I ran LDA calculations in CP2K for 7 crystals that contain aluminium, and the table below gives the volume per atom, minimum optical phonon frequency and minimum direct gap that came out of them.

```
crystal   structure  volume per atom (Å³)  min. optical phonon at Γ (cm⁻¹)  minimum direct gap (eV)
AlSe          P-6m2                 24.01                            20.21                    2.001
Al4C3          R-3m                 11.05                           173.56                    2.105
AlIn3As4      P-43m                 26.15                            48.62                    0.205
Al2CO         P-6m2                 10.15                           311.88                    2.035
AlInP2          R3m                 22.34                            77.01                    1.527
AlGa3Sb4       P3m1                 27.91                            35.63                    0.163
GaAl3As4      P-4m2                 22.30                            69.55                    1.486
```

- No crystal in the table has a minimum optical phonon frequency above that of Al2CO, which is 311.88 cm⁻¹, or below that of AlSe, which is 20.21 cm⁻¹.
- The volume per atom and the minimum optical phonon frequency broadly run against each other here, so that a larger volume per atom usually comes with a lower minimum optical phonon frequency.
- Not every pair fits, though. AlIn3As4 has a volume per atom of 26.15 Å³ and AlSe one of 24.01 Å³, so AlIn3As4 is the one with the larger volume per atom, and still its minimum optical phonon frequency of 48.62 cm⁻¹ is higher than the 20.21 cm⁻¹ of AlSe.

Since LDA usually gives volumes slightly smaller than measured, the densities it gives are slightly too high.